## Calculated minimum direct gaps across crystals of four elements

GPAW was used to compute the minimum direct gaps of 10 crystals of four elements with PW91. The table collects the results. The atom positions and cell shapes come from an earlier relaxation with PBE. The mean atomic mass is bookkeeping. It follows from the formula of each crystal.

```json
[
  {"crystal": "AlInB2N4", "structure": "P3m1", "minimum direct gap (eV)": 0.6, "mean atomic mass (u)": 27},
  {"crystal": "YScAl2O6", "structure": "P-3m1", "minimum direct gap (eV)": 4.2, "mean atomic mass (u)": 28},
  {"crystal": "AlGa2InP4", "structure": "Cm", "minimum direct gap (eV)": 1.0, "mean atomic mass (u)": 51},
  {"crystal": "Al2GaAs2P", "structure": "P3m1", "minimum direct gap (eV)": 1.2, "mean atomic mass (u)": 51},
  {"crystal": "ScAlBi2O6", "structure": "P4/mmm", "minimum direct gap (eV)": 1.0, "mean atomic mass (u)": 59},
  {"crystal": "ZnCdSeS", "structure": "P3m1", "minimum direct gap (eV)": 1.1, "mean atomic mass (u)": 72},
  {"crystal": "HfSnPb2O6", "structure": "Fm-3m", "minimum direct gap (eV)": 2.5, "mean atomic mass (u)": 81},
  {"crystal": "Ge2SnTe2Se", "structure": "P3m1", "minimum direct gap (eV)": 0.6, "mean atomic mass (u)": 100},
  {"crystal": "CsCdI2Cl", "structure": "Pmmm", "minimum direct gap (eV)": 1.8, "mean atomic mass (u)": 107},
  {"crystal": "CsSnI2Cl", "structure": "Pmmm", "minimum direct gap (eV)": 1.8, "mean atomic mass (u)": 108}
]
```

Group the crystals by whether they contain oxygen. The 3 that do have a mean minimum direct gap of 2.6 eV. The others have 1.2 eV. Knowing the mean atomic mass of a crystal in this table tells you little about its minimum direct gap.